## Table of band gaps for crystals of space group P3m1

The table below lists the calculated band gaps of 8 crystals of space group P3m1, obtained with SCAN in VASP. All geometries come from an earlier relaxation with PBEsol. The mean atomic mass is not a calculated result: it follows directly from the formula.

| crystal | band gap (eV) | mean atomic mass (u) |
|---|---|---|
| ScBN2 | 2.29 | 21 |
| TiSi3C4 | 1.25 | 23 |
| Sn4TeSe4S3 | 0.74 | 85 |
| In2AsP | 0.43 | 84 |
| Co2Ni2PdPt | 0.00 | 89 |
| ZrHfTiN3 | 0.00 | 60 |
| Hf3Ti2W3C4 | 0.00 | 103 |
| In4Sb3N | 0.00 | 105 |

As a rule, though not without exceptions, a higher mean atomic mass goes with a smaller band gap in this table. Sn4TeSe4S3 runs against this trend. Its mean atomic mass is higher than that of ZrHfTiN3 (85 u against 60 u), yet its band gap is larger (0.74 eV against 0.00 eV).